# Calculated density of states near the Fermi level and volume per atom across crystals of space group I-4m2

Calculations with r2SCAN in VASP supplied the density of states near the Fermi level and volume per atom shown here for 16 crystals of space group I-4m2. Only the formula is needed for the mean atomic mass, so it is not a result of the calculations.

```
crystal,DOS within 0.2 eV of the Fermi level (states/eV per atom),volume per atom (Å³),mean atomic mass (u)
ZrTiNb2N4,0.452,10.80,47.62
TiSiN,0.709,11.30,29.99
V3W2C5,0.607,11.98,58.06
CdCu4O5,0.986,12.07,44.66
Ti2W2CN,0.744,12.52,81.57
Ga3As2N5,0.307,13.03,42.90
CoNi2Pd3Si3,0.629,14.21,64.43
V2Ge2SnC,0.607,18.01,62.98
Au4BrN,0.153,19.13,146.97
SrMnAuAs2,0.255,22.06,97.87
MgGaIn2,0.355,22.28,80.92
AlSb,0.361,23.26,74.37
AlSb2As2N,0.367,23.72,72.39
Si7Sn3,0.115,23.98,55.27
Ge4SnPb,0.092,27.74,102.74
Ga2InBi2As,0.063,30.72,124.52
```

Crystals with a larger volume per atom mostly have a lower density of states near the Fermi level, though there are exceptions. Consider Ti2W2CN and ZrTiNb2N4. Although the volume per atom of Ti2W2CN is larger (12.52 Å³ against 10.80 Å³), its density of states near the Fermi level is higher: 0.744 states/eV per atom against 0.452 states/eV per atom. The comparison of AlSb2As2N with Au4BrN runs against the tendency too: volume per atom is 23.72 Å³ for AlSb2As2N and 19.13 Å³ for Au4BrN, so AlSb2As2N has the larger volume per atom, but density of states near the Fermi level is 0.367 states/eV per atom for AlSb2As2N and 0.153 states/eV per atom for Au4BrN, which makes it higher for AlSb2As2N. Averaged over the 3 crystals that contain carbon, the density of states near the Fermi level is 0.653 states/eV per atom. For the rest, it is 0.373 states/eV per atom. Values of density of states near the Fermi level range from 0.063 states/eV per atom for Ga2InBi2As up to 0.986 states/eV per atom for CdCu4O5. Close in volume per atom, at 11.98 Å³ and 12.07 Å³, the crystals V3W2C5 and CdCu4O5 still differ markedly in density of states near the Fermi level, with 0.607 states/eV per atom and 0.986 states/eV per atom.